This table reports calculated minimum optical phonon frequency and lattice parameter a for 17 crystals of space group P3m1. All values come from PBE+D3(BJ) calculations performed in CP2K.

```
crystal   min. optical phonon at Γ (cm⁻¹)   a (Å)
InAlN2                              142.2  3.3171
GaInN2                              132.1  3.3840
GaAlP2                              126.5  3.8473
Al2PN                                79.0  3.4716
AlInSbN                              60.2  3.9078
CdZnS2                               49.0  3.9610
Zn2TeS                               45.7  4.0555
ZnHgPI                               40.3  4.1040
Al2BiAs                              40.1  4.2424
ZnHgBiI                              33.0  4.6559
Cd2TeS                               27.3  4.3733
InTlSbN                              26.9  3.4778
In4Sb3P                              25.3  4.5152
AlIn2Sb3                             25.1  4.5453
CdPbS2                               13.6  4.2262
Hg2TeSe                              13.0  4.5167
Hg2TeS                               10.4  4.4072
```

For most pairs of crystals in the table, the one with the higher minimum optical phonon frequency has the smaller lattice parameter a. ZnHgBiI and CdPbS2 go against this tendency. ZnHgBiI has the higher minimum optical phonon frequency of the two (33.0 cm⁻¹ against 13.6 cm⁻¹). Yet its lattice parameter a is larger: 4.6559 Å against 4.2262 Å. The 5 crystals that contain nitrogen have a mean minimum optical phonon frequency of 88.1 cm⁻¹, compared with 37.4 cm⁻¹ for the remaining ones. It should be kept in mind that such calculations do not show whether every one of these crystals can be synthesised. Some are known only on paper.